10 crystals of four elements with their mean nearest-neighbour distance and formation energy, calculated with r2SCAN in VASP 6.6.1.

| crystal | structure | mean nearest-neighbour distance (Å) | formation energy (eV/atom) |
|---|---|---|---|
| ZnCu2PbS4 | I-42m | 2.3395 | −0.48 |
| La3YZr4O14 | R-3m | 2.1510 | −3.86 |
| Bi3AsTe5Se | Cm | 2.9360 | −0.21 |
| CdAg2SnS4 | Pmn2_1 | 2.4596 | −0.46 |
| TiTaPb2O6 | P4/mmm | 2.1427 | −2.45 |
| Ti3NbSi4Ge4 | C2 | 2.5500 | −0.44 |
| HfMoAs2O2 | C2/m | 2.1516 | −1.53 |
| ZrTi2TaSi8 | Pmm2 | 2.5170 | −0.49 |
| Mg2ZnCd5O8 | Pm | 2.0566 | −1.64 |
| MgZnTeSe | P3m1 | 2.5824 | −0.88 |

Of all entries, Bi3AsTe5Se has the highest formation energy and La3YZr4O14 the lowest formation energy, with −0.21 eV/atom and −3.86 eV/atom. Crystals with a larger mean nearest-neighbour distance mostly have a higher formation energy. For MgZnTeSe the mean nearest-neighbour distance is larger than for CdAg2SnS4 (2.5824 Å, 2.4596 Å), but the formation energy is lower (−0.88 eV/atom, −0.46 eV/atom). Likewise, La3YZr4O14 has a larger mean nearest-neighbour distance than Mg2ZnCd5O8 (2.1510 Å against 2.0566 Å) but a lower formation energy (−3.86 eV/atom against −1.64 eV/atom).